**Crystals of the Cu3Au type: lattice parameter a, density of states near the Fermi level and Fermi velocity**

The table gives calculated values of the lattice parameter a, density of states near the Fermi level and Fermi velocity for 8 crystals of the Cu3Au type. The calculations were done in Quantum ESPRESSO with WC.

```
crystal	a (Å)	DOS within 0.2 eV of the Fermi level (states/eV per atom)	mean Fermi velocity (×10⁵ m/s)
TaPd3	3.93	1.6	2.1
AlNi3	3.52	0.9	2.4
AlPd3	3.86	0.8	3.5
ZrAl3	4.07	0.4	7.5
TaIr3	3.89	0.4	6.1
Al3Cu	3.89	0.3	12.9
Al3Ag	4.04	0.3	13.4
Li3Au	3.94	0.3	7.1
```

Of the crystals in the table, Al3Ag has the highest Fermi velocity, at 13.4 ×10⁵ m/s, and TaPd3 has the lowest Fermi velocity, at 2.1 ×10⁵ m/s. The Fermi velocity and the density of states near the Fermi level tend to move in opposite directions, so a higher Fermi velocity usually comes with a lower density of states near the Fermi level. ZrAl3 and Li3Au go against this tendency. ZrAl3 has the higher Fermi velocity of the two (7.5 ×10⁵ m/s against 7.1 ×10⁵ m/s), but its density of states near the Fermi level (0.4 states/eV per atom) is higher than that of Li3Au (0.3 states/eV per atom).